Films with (100) faces and their surface energy, work function and density of states near the Fermi level

The table lists the surface energy, work function and density of states near the Fermi level of 12 films with (100) faces. All values were calculated with PBEsol in VASP 6.6.1.

```
crystal       crystal structure    film  surface energy (J/m²)  work function (eV)  DOS within 0.2 eV of the Fermi level (states/eV per atom)
Pt2SiGe(100)               Pmma   7.3 Å                    0.8                 4.9                                                      0.264
InNi2Sb(100)             Pmn2_1   7.7 Å                    1.2                 4.6                                                      0.530
MnCuAs(100)              P4/nmm   8.9 Å                    1.1                 4.5                                                      0.646
TiAl2(100)                 Cmmm   9.8 Å                    1.9                 4.3                                                      0.669
Ti2SiGe(100)               C2/m   6.5 Å                    1.2                 3.7                                                      0.673
HfTiN(100)               Pmn2_1   9.4 Å                    2.7                 3.3                                                      0.792
TaPt3(100)                 Pmmn   4.6 Å                    2.1                 5.4                                                      0.860
TiGe2(100)                 Fddd   6.2 Å                    1.8                 4.1                                                      0.861
YMnAl(100)               P4/nmm   8.4 Å                    1.5                 3.7                                                      0.887
Fe3NiP2(100)             Pmn2_1   3.5 Å                    2.3                 4.7                                                      0.888
Fe2Ni(100)                 C2/m  18.4 Å                    2.4                 5.0                                                      0.945
Co4Pd3(100)                C2/m  15.6 Å                    2.3                 4.8                                                      1.036
```

Of all entries, HfTiN(100) has the highest surface energy: 2.7 J/m². At the other end is Pt2SiGe(100), with 0.8 J/m². There is a positive tendency. Where the surface energy is higher, the density of states near the Fermi level is mostly higher too. Compare HfTiN(100) and YMnAl(100). The surface energy of HfTiN(100) is higher: 2.7 J/m² against 1.5 J/m². But its density of states near the Fermi level is lower: 0.792 states/eV per atom against 0.887 states/eV per atom. Of the crystals listed, 3 contain germanium. Mean surface energy: 1.3 J/m². Mean for the remainder: 1.9 J/m².